### Calculated density of states near the Fermi level, mean nearest-neighbour distance and surface energy of films with (110) faces

The following values are calculated, not measured: density of states near the Fermi level, mean nearest-neighbour distance and surface energy for 13 films with (110) faces, obtained with PBEsol in Quantum ESPRESSO.

```
crystal        crystal structure   film  DOS within 0.2 eV of the Fermi level (states/eV per atom)  mean nearest-neighbour distance (Å)  surface energy (J/m²)
NiCu(110)                   C2/m  9.5 Å                                                        1.2                                 2.40                   2.48
Co(110)                      fcc  4.9 Å                                                        1.2                                 2.36                   2.89
TiRh2W(110)               P4/mmm  9.8 Å                                                        1.1                                 2.60                   2.87
ZrSi(110)                   Cmcm  3.5 Å                                                        1.0                                 2.54                   2.56
FeNiB(110)                  Fmmm  3.6 Å                                                        0.9                                 1.96                   2.72
Ti2TaAl3(110)               Pmmm  9.2 Å                                                        0.9                                 2.75                   1.97
ScVAl2(110)                 Pmmm  4.6 Å                                                        0.9                                 2.57                   1.49
TiAlRu2(110)              P4/mmm  6.4 Å                                                        0.9                                 2.55                   2.70
TiSiGe(110)                 F222  8.4 Å                                                        0.6                                 2.52                   2.14
Si(110)                 I4_1/amd  6.7 Å                                                        0.4                                 2.43                   1.33
SrSi2(110)              I4_1/amd  4.7 Å                                                        0.4                                 2.59                   0.74
Ti2CN(110)                P4/mmm  8.5 Å                                                        0.2                                 2.06                   1.62
BeAlB(110)          half-Heusler  7.0 Å                                                        0.1                                 2.09                   1.93
```

The surface energy and the density of states near the Fermi level broadly rise together. Crystals with a higher surface energy mostly also have a higher density of states near the Fermi level. An exception is FeNiB(110): its surface energy (2.72 J/m²) is higher than that of NiCu(110) (2.48 J/m²), yet its density of states near the Fermi level (0.9 states/eV per atom) is lower than that of NiCu(110) (1.2 states/eV per atom). A comparison of TiSiGe(110) with ScVAl2(110) also runs against the trend. With 2.14 J/m² against 1.49 J/m², TiSiGe(110) has the higher surface energy, but its density of states near the Fermi level of 0.6 states/eV per atom is lower than that of ScVAl2(110), which is 0.9 states/eV per atom.